Computed density of states near the Fermi level and degree of spin polarisation near the Fermi level across crystals that contain platinum

We ran SCAN calculations in GPAW for 8 crystals that contain platinum, and the table shows the resulting density of states near the Fermi level and degree of spin polarisation near the Fermi level. Before these calculations, the crystal structures had been relaxed with PBEsol. No calculation was needed for the mean atomic mass, because it is set by the formula of each crystal.

```
crystal	structure	mean atomic mass (u)	DOS within 0.2 eV of the Fermi level (states/eV per atom)	degree of spin polarisation (%)
FeCoNiPt	Pmmm	92	0.407	25.4
Co2Pt2SiGe	P3m1	101	0.425	23.4
VPtSi	half-Heusler	91	0.542	100.0
MnAlFePt	F-43m	83	0.561	87.7
CoPt	CsCl type	127	0.709	75.7
CoPt	P4/mmm	127	0.719	58.5
CoNi6Pt	P4/mmm	76	0.943	64.7
FePt	CsCl type	125	1.050	71.4
```

If you compare density of states near the Fermi level with degree of spin polarisation near the Fermi level row by row, no consistent trend shows up. The degree of spin polarisation near the Fermi level spans from 23.4 % for Co2Pt2SiGe up to 100.0 % for VPtSi.